Computed degree of spin polarisation near the Fermi level, maximum atomic spin moment and density of states near the Fermi level for crystals of two elements

Below are degree of spin polarisation near the Fermi level, maximum atomic spin moment and density of states near the Fermi level of 8 crystals of two elements, calculated with PBEsol using FLEUR MaX-R8.1. Only the mean atomic mass is not a calculated value. It follows from the formula.

| crystal | structure | degree of spin polarisation (%) | mean atomic mass (u) | max. spin moment of an atom (μB) | DOS within 0.2 eV of the Fermi level (states/eV per atom) |
|---|---|---|---|---|---|
| CoAg | WC type | 73 | 83.4 | 1.8 | 1.14 |
| ScFe2 | cubic Laves | 17 | 52.2 | 1.6 | 0.72 |
| Fe3Ni | C2/m | 1 | 56.6 | 2.4 | 1.28 |
| YCo5 | P6/mmm | 76 | 63.9 | 1.5 | 1.55 |
| MnCo7 | P4/mmm | 20 | 58.4 | 1.7 | 1.46 |
| GdAg | CsCl type | 5 | 132.6 | 7.0 | 1.02 |
| Mn3Co5 | Im-3m | 3 | 57.4 | 2.7 | 1.15 |
| NiPd | P4/nmm | 66 | 82.6 | 0.8 | 1.38 |

A higher degree of spin polarisation near the Fermi level usually goes with a smaller maximum atomic spin moment. CoAg and ScFe2 go against this: CoAg has the higher degree of spin polarisation near the Fermi level (73 % vs 17 %), yet its maximum atomic spin moment is larger (1.8 μB vs 1.6 μB). GdAg has the largest maximum atomic spin moment (7.0 μB), NiPd the smallest (0.8 μB).